Listed here are 8 crystals of four elements together with their formation energy and minimum direct gap, which were obtained from PBEsol calculations in VASP 6.6.1.

| crystal | formation energy (eV/atom) | minimum direct gap (eV) |
|---|---|---|
| K2Li2AsBr (R3m) | -0.74 | 0.3 |
| AlCd2AuTe4 (I-42m) | -0.30 | 0.4 |
| HgPb2SeS2 (P3m1) | -0.37 | 0.5 |
| V2AgBiO7 (C2) | -1.88 | 1.7 |
| TaAg3Te2Se2 (Cmm2) | -0.28 | 1.8 |
| ZrHf2Pb3O9 (P4mm) | -2.62 | 2.6 |
| Li8ZrSnO8 (Amm2) | -2.20 | 3.2 |
| NaLaZr2O6 (Imm2) | -3.28 | 3.8 |

Moving to entries with a higher formation energy, one usually finds that the minimum direct gap is smaller. Compared with K2Li2AsBr, TaAg3Te2Se2 has a higher formation energy (-0.28 eV/atom vs. -0.74 eV/atom) and still a larger minimum direct gap (1.8 eV vs. 0.3 eV), contrary to the trend. Across the table, the formation energy ranges from -3.28 eV/atom for NaLaZr2O6 to -0.28 eV/atom for TaAg3Te2Se2.